# Calculated densities of states near the Fermi level for a set of crystals of space group Pmc2_1

The table lists the densities of states near the Fermi level of 6 crystals of space group Pmc2_1, calculated at the WC level with GPAW 26.7.0. The crystal structures entering these calculations had been optimized with PBE. The mean atomic mass is fixed by the chemical formula and therefore does not depend on the calculations.

```
crystal	mean atomic mass (u)	DOS within 0.2 eV of the Fermi level (states/eV per atom)
Pd2SiGe	78.39	0.30
NiPtGe2	99.76	0.28
Pt2SiGe	122.72	0.25
CoPtGe2	99.82	0.27
FeNiGe2	64.95	0.76
PdPtGe2	111.69	0.26
```

The ranking by density of states near the Fermi level is the precise inverse of the ranking by mean atomic mass.